Below are 8 crystals of three elements with their maximum zone-centre phonon frequency without LO shift and volume per atom. The values come from calculations with r2SCAN, run in VASP.

| crystal | max. phonon at Γ, no LO shift (cm⁻¹) | volume per atom (Å³) |
|---|---|---|
| CaAgAs (P6_3/mmc) | 236 | 22.4 |
| GaTlSe2 (I4/mcm) | 273 | 26.7 |
| HfRuSi (Pnma) | 410 | 15.7 |
| AgAuO (P4/mmm) | 451 | 16.0 |
| ZrNbN2 (P4/mmm) | 518 | 11.4 |
| ScInN2 (P4/mmm) | 523 | 12.1 |
| HfSiC2 (P-4m2) | 772 | 13.0 |
| SiSnC2 (P6_3mc) | 895 | 13.2 |

The maximum zone-centre phonon frequency without LO shift and the volume per atom tend to move in opposite directions. A higher maximum zone-centre phonon frequency without LO shift mostly goes with a smaller volume per atom. The tendency does not hold for SiSnC2 and ZrNbN2. The maximum zone-centre phonon frequency without LO shift of SiSnC2 is higher (895 cm⁻¹, against 518 cm⁻¹ for ZrNbN2). Its volume per atom is larger (13.2 Å³, against 11.4 Å³). The volume per atom is largest for GaTlSe2 (26.7 Å³) and smallest for ZrNbN2 (11.4 Å³).